### Formation energy and band gap of selected crystals of space group P2_1/c

The following table summarizes calculated formation energy and band gap for 14 crystals of space group P2_1/c. The calculations employed PBEsol as implemented in VASP.

<table>
<tr><th>crystal</th><th>formation energy (eV/atom)</th><th>band gap (eV)</th></tr>
<tr><td>HfNbO4</td><td>-3.07</td><td>0.00</td></tr>
<tr><td>KLa2TaO6</td><td>-3.12</td><td>4.07</td></tr>
<tr><td>CdSb4</td><td>0.09</td><td>0.00</td></tr>
<tr><td>Cu2BiS3</td><td>-0.23</td><td>0.00</td></tr>
<tr><td>Au2BiS3</td><td>-0.16</td><td>0.65</td></tr>
<tr><td>Ag2BiS3</td><td>-0.15</td><td>0.37</td></tr>
<tr><td>Zn3N2O8</td><td>-0.66</td><td>2.97</td></tr>
<tr><td>MgNb2O6</td><td>-2.82</td><td>3.16</td></tr>
<tr><td>ZnNiS4</td><td>-0.38</td><td>0.00</td></tr>
<tr><td>HfZn2SnO6</td><td>-2.14</td><td>2.43</td></tr>
<tr><td>CoAgTe4</td><td>-0.14</td><td>0.00</td></tr>
<tr><td>NaLa2TaO6</td><td>-3.17</td><td>4.02</td></tr>
<tr><td>MgAs4</td><td>-0.19</td><td>0.00</td></tr>
<tr><td>K2Zn2O3</td><td>-1.43</td><td>1.45</td></tr>
</table>

The data indicate an inverse tendency: where the formation energy is higher, the band gap is mostly smaller. This tendency is not without exceptions. Although Au2BiS3 has the higher formation energy (-0.16 eV/atom against -3.07 eV/atom for HfNbO4), its band gap of 0.65 eV is larger than that of HfNbO4, 0.00 eV.

Crystals that contain oxygen, 7 in number, show a mean formation energy of -2.34 eV/atom, whereas the others show a mean of -0.17 eV/atom. The comparison of HfNbO4 with KLa2TaO6 is instructive: the formation energy is practically equal (-3.07 eV/atom versus -3.12 eV/atom), while the band gap differs clearly (0.00 eV versus 4.07 eV). Among the crystals considered, CdSb4 has the highest formation energy (0.09 eV/atom), while NaLa2TaO6 has the lowest (-3.17 eV/atom).